## Maximum zone-centre phonon frequency without LO shift, longitudinal speed of sound and minimum optical phonon frequency of crystals that contain cadmium

Using UPET with PET-OMat-S, maximum zone-centre phonon frequency without LO shift, longitudinal speed of sound and minimum optical phonon frequency were calculated for 12 crystals that contain cadmium. The table gives the results.

```
crystal       structure  max. phonon at Γ, no LO shift (cm⁻¹)  longitudinal speed of sound (km/s)  min. optical phonon at Γ (cm⁻¹)
HgCdTe2             R3m                                   131                                 2.8                            24.10
MnCd2            P4/mmm                                   206                                 3.3                            47.30
ZnCd2Te2Se         Imm2                                   176                                 3.4                            35.73
MgCdHgS3           P3m1                                   336                                 4.0                            29.64
ZnCd5SeS5          P31m                                   283                                 4.1                            44.68
BeCd2Se2S          Imm2                                   464                                 4.1                            43.62
Zr2InCdNi          Cmmm                                   256                                 4.5                            66.31
Mg2BeCd2HgS6         Pm                                   519                                 4.5                            27.11
MgCd3Cu2O6         P31m                                   523                                 4.6                            66.17
CaZnCd2O4          P3m1                                   508                                 4.8                            40.53
MnZn2CdO4          P3m1                                   535                                 5.3                            49.95
Mg3CdO4            P3m1                                   614                                 6.4                            67.39
```

Sorting by maximum zone-centre phonon frequency without LO shift puts the crystals roughly, but not strictly, in order of rising longitudinal speed of sound. MgCdHgS3 and Zr2InCdNi go against this: MgCdHgS3 has the higher maximum zone-centre phonon frequency without LO shift (336 cm⁻¹ against 256 cm⁻¹), yet its longitudinal speed of sound is lower, 4.0 km/s against 4.5 km/s. The 4 crystals that contain oxygen have a mean longitudinal speed of sound of 5.3 km/s. The others average 3.8 km/s.